## Computed lattice parameter a and lattice parameter b in crystals of space group C2/m that contain copper

We calculated the lattice parameter a and lattice parameter b of 6 crystals of space group C2/m that contain copper with RPBE in SIESTA and give the results in the table.

| crystal | a (Å) | b (Å) |
|---|---|---|
| Al5NiCu2Rh2 | 11.78 | 4.068 |
| LiCo2CuO4 | 11.72 | 2.913 |
| Al2Cu3 | 8.81 | 2.947 |
| Al3Cu | 9.13 | 2.831 |
| BaCu2As2 | 12.25 | 4.398 |
| Sr4CoCuN4 | 13.38 | 3.888 |

No crystal here has a lattice parameter a above that of Sr4CoCuN4, which is 13.38 Å, and none has one below that of Al2Cu3, which is 8.81 Å. The lattice parameter b and the lattice parameter a tend to go together. A larger lattice parameter b usually comes with a larger lattice parameter a. This does not hold for Al5NiCu2Rh2 against Sr4CoCuN4. With 4.068 Å its lattice parameter b is larger than the 3.888 Å of Sr4CoCuN4, but its lattice parameter a is smaller: 11.78 Å compared with 13.38 Å. With a lattice parameter b of 2.913 Å for LiCo2CuO4 and 2.947 Å for Al2Cu3, the two are close in lattice parameter b. Their lattice parameters a, 11.72 Å and 8.81 Å, are not. Whether every crystal listed here can actually be made is not something these calculations tell us. Some are known only on paper.